Band gaps of crystals that contain selenium

Collected here are 15 crystals that contain selenium together with their band gaps, as calculated in VASP with TPSS. The calculations use crystal structures that had already been relaxed with another method, r2SCAN. The mean atomic mass in the table is not a result of the calculations but follows directly from the formula.

```
crystal              band gap (eV)  mean atomic mass (u)
Pb5Se2S3 (Immm)                0.4                   129
Sn3Pb5Se8 (P2/m)               0.0                   126
OsSe2 (rutile)                 0.0                   116
Cd4Te3Se (R3m)                 0.5                   114
ZnCdHg2Se2S2 (Pmm2)            0.2                   100
HfTiSe4 (Cmmm)                 0.0                    90
Cd4TeSeS2 (Amm2)               0.4                    90
Cd4TeSeS2 (P1)                 0.7                    90
ZnIn2Se4 (spinel)              0.4                    87
Ga2CdSe4 (I-4)                 1.6                    81
Al3GaCd2Se8 (C2)               2.0                    72
Zn4TeSeS2 (P3m1)               0.5                    67
MgZn2Se3 (Imm2)                1.9                    65
MgZn5Se3S3 (P3m1)              1.8                    57
Mg2SeS (Pmmn)                  2.2                    40
```

Crystals with a higher mean atomic mass tend to have a smaller band gap. Pb5Se2S3 and HfTiSe4 provide a counterexample. The mean atomic mass of Pb5Se2S3 is higher (129 u against 90 u), but the band gap of Pb5Se2S3 is larger (0.4 eV against 0.0 eV). The mean band gap is 2.0 eV for the 3 crystals that contain magnesium and 0.6 eV for those that do not.